# Net spin moment per atom, formation energy and volume per atom computed for a set of crystals of space group Imm2 that contain cobalt

Below are the calculated net spin moment per atom, formation energy and volume per atom of 7 crystals of space group Imm2 that contain cobalt. The calculations used PBE as implemented in VASP 6.6.1. The mean atomic mass in the table comes from the formula of each crystal rather than from the calculations.

```
crystal     mean atomic mass (u)  net moment per atom (μB)  formation energy (eV/atom)  volume per atom (Å³)
NaMgCo6Si4                  42.8                     0.000                       −0.30                  13.2
FeCoNi                      57.8                     1.611                        0.01                  11.2
NaCoPd2Si2                  58.5                     0.000                       −0.49                  15.6
LuTiCo11                    67.0                     1.149                       −0.15                  12.3
YZrFe2Co2                   68.3                     0.808                       −0.20                  14.9
LaFe9Co2Re                  72.7                     1.644                        0.04                  13.3
Co3Ir                       92.3                     1.310                        0.01                  12.0
```

In most pairs of crystals, the one with the larger net spin moment per atom also has the higher formation energy. The mean formation energy is −0.05 eV/atom for the 3 crystals that contain iron and −0.23 eV/atom for all other entries.